This table holds calculated lattice parameter a, maximum zone-centre phonon frequency without LO shift and heat capacity at 300 K for 16 crystals with the Heusler structure. The calculations used PET-OMAD-S and were run in UPET.

| crystal | a (Å) | max. phonon at Γ, no LO shift (cm⁻¹) | isobaric heat capacity at 300 K (J/(K·mol of atoms)) |
|---|---|---|---|
| HfInAg2 | 6.67 | 140.61 | 25.16 |
| LiIn2Pt | 6.51 | 302.38 | 24.24 |
| ScInPd2 | 6.48 | 212.59 | 24.79 |
| ZrZnIr2 | 6.26 | 216.31 | 24.09 |
| LiPd2Sn | 6.25 | 357.57 | 23.79 |
| TiInCu2 | 6.16 | 213.88 | 24.43 |
| Li2AgAu | 6.15 | 406.93 | 23.25 |
| LiGa2Pt | 6.08 | 344.46 | 23.69 |
| LiAl2Pd | 6.05 | 420.57 | 22.23 |
| HfGaNi2 | 6.01 | 192.61 | 24.62 |
| LiAl2Rh | 5.98 | 445.95 | 21.84 |
| TiAlCu2 | 5.96 | 281.62 | 23.60 |
| TiGaCu2 | 5.94 | 243.23 | 24.34 |
| VInFe2 | 5.89 | 260.59 | 23.25 |
| AlGaNi2 | 5.73 | 301.80 | 23.86 |
| LiCu2Si | 5.68 | 440.01 | 22.63 |

The heat capacity at 300 K is highest for HfInAg2 (25.16 J/(K·mol of atoms)) and lowest for LiAl2Rh (21.84 J/(K·mol of atoms)). Where the heat capacity at 300 K is higher, the maximum zone-centre phonon frequency without LO shift is mostly lower. Against this trend, LiPd2Sn has a maximum zone-centre phonon frequency without LO shift of 357.57 cm⁻¹, which is higher than the 260.59 cm⁻¹ of VInFe2, although its heat capacity at 300 K of 23.79 J/(K·mol of atoms) is higher than the 23.25 J/(K·mol of atoms) of VInFe2. Comparing LiIn2Pt with TiAlCu2 gives another exception, since for LiIn2Pt a higher heat capacity at 300 K (24.24 J/(K·mol of atoms) against 23.60 J/(K·mol of atoms)) comes together with a maximum zone-centre phonon frequency without LO shift that is higher (302.38 cm⁻¹ against 281.62 cm⁻¹). Along TiAlCu2 23.60 J/(K·mol of atoms), TiGaCu2 24.34 J/(K·mol of atoms), TiInCu2 24.43 J/(K·mol of atoms), where one element moves down its group, the heat capacity at 300 K rises step by step.